Computed volume per atom, formation energy and maximum atomic spin moment for crystals that contain oxygen

For this numerical experiment the volume per atom, formation energy and maximum atomic spin moment of 15 crystals that contain oxygen were calculated with PBE+U, using VASP 6.6.1, and the results are collected in the following table.

| crystal | structure | volume per atom (Å³) | formation energy (eV/atom) | max. spin moment of an atom (μB) |
|---|---|---|---|---|
| NaMnCrO4 | Pnma | 10.29 | -2.09 | 3.3 |
| Mg2MnCr2O8 | Pmn2_1 | 10.72 | -2.32 | 3.1 |
| ZnFe8Ni3O16 | Pmm2 | 11.08 | -1.58 | 4.3 |
| CaCr2P2O8 | R-3 | 11.57 | -2.55 | 3.8 |
| V6Fe2NiO18 | P-1 | 11.82 | -2.14 | 3.7 |
| MnZnInO4 | Imma | 12.33 | -1.90 | 3.9 |
| KLi2MnO3 | Cmcm | 12.80 | -1.88 | 3.8 |
| Sr6VMn3O14 | Amm2 | 12.84 | -2.72 | 3.5 |
| Zn3FeBiO6 | Cm | 13.29 | -1.67 | 4.2 |
| BaFe2GeO6 | Cc | 13.61 | -2.17 | 4.3 |
| CaFeBO4 | Ccc2 | 14.11 | -2.67 | 4.2 |
| Sr2Al3NiO8 | P2_1 | 14.32 | -2.96 | 2.1 |
| NaCrAsO4 | P-1 | 15.41 | -1.94 | 3.7 |
| CoAgBiO4 | R-3 | 16.44 | -0.96 | 2.6 |
| Ba4Co6MoO16 | Fmm2 | 18.44 | -2.06 | 2.9 |

In the present set, the maximum atomic spin moment varies without any clear dependence on the formation energy. If only the 3 crystals that contain zinc are considered, the average formation energy is -1.72 eV/atom, whereas the other crystals give an average of -2.21 eV/atom. Within the table, CoAgBiO4 has the highest formation energy, at -0.96 eV/atom, while Sr2Al3NiO8 has the lowest, at -2.96 eV/atom.